## Table of mean nearest-neighbour distance and surface energy for films that contain titanium

The chgnet package was used with CHGNet 0.3.0 to calculate mean nearest-neighbour distance and surface energy. The calculations cover 9 films that contain titanium. The table below gives the results.

| crystal | crystal structure | film | mean nearest-neighbour distance (Å) | surface energy (J/m²) |
|---|---|---|---|---|
| TiVO4(100) | I-4m2 | 3.8 Å | 1.85 | 0.4 |
| TiRuO4(010) | Cmmm | 10.0 Å | 1.93 | 0.5 |
| Ti4O5(100) | I4/m | 6.6 Å | 1.97 | 0.5 |
| SrTiO3(100) | I4/mcm | 8.3 Å | 2.02 | 0.8 |
| ZrTi2C3(10-10) | P-3m1 | 8.2 Å | 2.07 | 2.8 |
| ZrTi4N5(001) | I4/m | 6.5 Å | 2.09 | 0.8 |
| TiCo(110) | CsCl type | 12.7 Å | 2.43 | 1.1 |
| TiSiGe(100) | C2/m | 20.6 Å | 2.56 | 0.8 |
| Ti2Pd3(001) | Cmcm | 9.1 Å | 2.63 | 0.9 |

- The surface energy and the mean nearest-neighbour distance mostly rise together. Where the surface energy is higher, the mean nearest-neighbour distance is usually larger too.
- The tendency does not hold for every pair. For ZrTi2C3(10-10), the surface energy is higher than for TiSiGe(100) (2.8 J/m² and 0.8 J/m²), but the mean nearest-neighbour distance is smaller (2.07 Å and 2.56 Å).
- The mean surface energy is 0.6 J/m² for the 4 crystals that contain oxygen and 1.3 J/m² for all others.
- For ZrTi2C3(10-10), the surface energy is 2.8 J/m². No other crystal in the table reaches this value. At the other end, TiVO4(100) has the lowest surface energy, 0.4 J/m².